Data for crystals of space group I-42d: band gap and lattice parameter c

Listed below are the band gap and lattice parameter c of 11 crystals of space group I-42d. All values were obtained from calculations with PBE+D3(BJ) in CP2K 2026.2.

```
crystal  band gap (eV)    c (Å)
MgSiN2            3.66   7.9854
LiAlTe2           2.28  11.7500
AlCuS2            1.76  10.4317
SnS2              1.54  10.6145
KInSe2            1.27   8.8406
CdSiAs2           0.58  10.9611
CuInS2            0.00  11.1209
CdGeAs2           0.00  11.3384
InCuTe2           0.00  12.4803
CdSnAs2           0.00  12.0815
GaInSb2           0.00  12.6592
```

Taken together, the 3 crystals that contain cadmium give a mean band gap of 0.19 eV, the remaining ones a mean of 1.31 eV. Crystals with a larger band gap mostly have a smaller lattice parameter c. This does not hold for LiAlTe2 and KInSe2. The band gap of LiAlTe2 is larger (2.28 eV against 1.27 eV), but its lattice parameter c is larger (11.7500 Å against 8.8406 Å).